Listed below are 6 crystals of space group Fdd2 that contain cobalt together with their net spin moment per atom and lattice parameter c, each obtained from a PBE calculation in VASP.

| crystal | net moment per atom (μB) | c (Å) |
|---|---|---|
| CoAg | 0.8 | 5.47 |
| FeCoSb4 | 0.2 | 6.54 |
| CrCoSb4 | 0.4 | 6.66 |
| Sr2Co2Ge | 0.3 | 5.95 |
| Lu2AlCo2 | 0.0 | 5.24 |
| CoPdB | 0.0 | 6.31 |

Within this set, knowing the lattice parameter c of a crystal says little about its net spin moment per atom.